The table contains 9 crystals that contain bismuth. For each crystal it shows the minimum direct gap, volume per atom, effective electron mass and formation energy, calculated with PBE in VASP.

```
crystal      structure  minimum direct gap (eV)  volume per atom (Å³)  electron mass (mₑ)  formation energy (eV/atom)
LaAl2BiO6         Imm2                      3.3                 11.16                0.38                      −2.694
LaGa2BiO6        P-3m1                      2.6                 14.24                0.54                      −2.016
LiZrHfBiO6         I-4                      2.3                 13.37                0.49                      −2.578
NaSn2BiO6         C2/m                      2.2                 17.10                0.59                      −1.429
Ca2NbBiO6         I4/m                      2.1                 14.40                0.62                      −2.402
TaBiO4            Cmmm                      1.8                 14.54                0.64                      −2.096
Na2Bi2SeO3        Imm2                      1.7                 21.54                0.61                      −1.115
BaNb2Bi2O11       R-3m                      0.7                 18.03                0.35                      −1.762
BaSrMg4Bi4       P-3m1                      0.4                 33.83                0.03                      −0.610
```

- The largest minimum direct gap in the table belongs to LaAl2BiO6 (3.3 eV), and the smallest to BaSrMg4Bi4 (0.4 eV).
- In general, the volume per atom is smaller where the minimum direct gap is larger, although there are exceptions.
- Compare LaGa2BiO6 and LiZrHfBiO6. LaGa2BiO6 has the larger minimum direct gap, 2.6 eV against 2.3 eV. Its volume per atom, however, is larger: 14.24 Å³ against 13.37 Å³.